Table contents: minimum optical phonon frequency, Young's modulus and mean nearest-neighbour distance of 10 crystals of 5 elements, from MACE-MPA-0 calculations performed with MACE.

```
crystal         structure  min. optical phonon at Γ (cm⁻¹)  Young's modulus (GPa)  mean nearest-neighbour distance (Å)
BaSrTiRuO6          F-43m                               79                  209.4                               2.1599
Li2Ga2SiGe3O12         P1                               69                  101.6                               1.7738
Ba4AlGa3Si4H4        P3m1                               68                   81.1                               2.1596
CoPdPt2Si2Ge2          Pm                               59                  159.9                               2.4021
Ba2LaInCu2O7         Pmm2                               56                  114.2                               2.1692
MnCo2Ni2CuPt2      P4/mmm                               55                  219.7                               2.5448
CdCu2GeSe2S2           C2                               54                   58.2                               2.3654
NaLiHf4Bi2O12          Pm                               40                  193.0                               2.1290
Sr2MnInO5F           Pmmm                             -108                  162.3                               2.1315
Ba2LaVCu2O8        P4/mmm                             -338                  140.8                               2.1129
```

- Among the listed crystals, minimum optical phonon frequency is highest for BaSrTiRuO6 (79 cm⁻¹) and lowest for Ba2LaVCu2O8 (-338 cm⁻¹).
- Mean nearest-neighbour distance and minimum optical phonon frequency show no systematic correlation here.
- For Sr2MnInO5F and Ba2LaVCu2O8, mean nearest-neighbour distance agrees closely (2.1315 Å against 2.1129 Å), but minimum optical phonon frequency does not (-108 cm⁻¹ against -338 cm⁻¹).

In the table, imaginary phonon frequencies are given as negative values. Their presence shows that the structure is not stable in this configuration.